The table lists the volume per atom and maximum atomic spin moment of 15 crystals of four elements, calculated with PBE+U in VASP. Unlike the other columns, the mean atomic mass requires no calculation beyond the formula.

```json
[
  {"crystal": "Li6MnNi2O6", "structure": "C2/c", "mean atomic mass (u)": 20.66, "volume per atom (Å³)": 9.19, "max. spin moment of an atom (μB)": 4.58},
  {"crystal": "MgCr3Ni4O12", "structure": "Im-3", "mean atomic mass (u)": 30.35, "volume per atom (Å³)": 9.80, "max. spin moment of an atom (μB)": 2.95},
  {"crystal": "Li3LuV4O12", "structure": "P1", "mean atomic mass (u)": 29.58, "volume per atom (Å³)": 10.00, "max. spin moment of an atom (μB)": 0.99},
  {"crystal": "NaTiFeO4", "structure": "Pnma", "mean atomic mass (u)": 27.24, "volume per atom (Å³)": 11.42, "max. spin moment of an atom (μB)": 4.28},
  {"crystal": "LiCoAs2O7", "structure": "C2", "mean atomic mass (u)": 29.79, "volume per atom (Å³)": 11.87, "max. spin moment of an atom (μB)": 3.12},
  {"crystal": "Ca6Mn3FeO12", "structure": "R32", "mean atomic mass (u)": 29.69, "volume per atom (Å³)": 12.05, "max. spin moment of an atom (μB)": 4.53},
  {"crystal": "CaCr2As2O10", "structure": "Fddd", "mean atomic mass (u)": 30.26, "volume per atom (Å³)": 12.24, "max. spin moment of an atom (μB)": 2.55},
  {"crystal": "ZrMnZnO4", "structure": "P4_322", "mean atomic mass (u)": 39.36, "volume per atom (Å³)": 12.66, "max. spin moment of an atom (μB)": 4.58},
  {"crystal": "Ca4GdB3O10", "structure": "Cm", "mean atomic mass (u)": 28.33, "volume per atom (Å³)": 12.84, "max. spin moment of an atom (μB)": 6.84},
  {"crystal": "Ba2MnTcO6", "structure": "I4/mmm", "mean atomic mass (u)": 52.26, "volume per atom (Å³)": 13.89, "max. spin moment of an atom (μB)": 4.55},
  {"crystal": "SrVGe2O7", "structure": "Cmcm", "mean atomic mass (u)": 35.98, "volume per atom (Å³)": 14.38, "max. spin moment of an atom (μB)": 1.07},
  {"crystal": "Sr5Mn2SbO10", "structure": "I4/mmm", "mean atomic mass (u)": 46.10, "volume per atom (Å³)": 14.51, "max. spin moment of an atom (μB)": 3.59},
  {"crystal": "Na4MnTlO4", "structure": "Pmn2_1", "mean atomic mass (u)": 41.53, "volume per atom (Å³)": 15.38, "max. spin moment of an atom (μB)": 3.80},
  {"crystal": "RbKCoF4", "structure": "C2/m", "mean atomic mass (u)": 37.07, "volume per atom (Å³)": 16.91, "max. spin moment of an atom (μB)": 2.80},
  {"crystal": "Cs2Ni3PbF12", "structure": "R-3m", "mean atomic mass (u)": 48.73, "volume per atom (Å³)": 17.17, "max. spin moment of an atom (μB)": 1.84}
]
```

Crystals with a larger volume per atom mostly have a higher mean atomic mass as well. Ca4GdB3O10 and MgCr3Ni4O12 run against this tendency. The volume per atom is 12.84 Å³ for Ca4GdB3O10 and 9.80 Å³ for MgCr3Ni4O12, but the mean atomic mass of Ca4GdB3O10, 28.33 u, is lower than that of MgCr3Ni4O12, 30.35 u. In this set, Li6MnNi2O6 has the smallest volume per atom, 9.19 Å³, and Cs2Ni3PbF12 the largest, 17.17 Å³.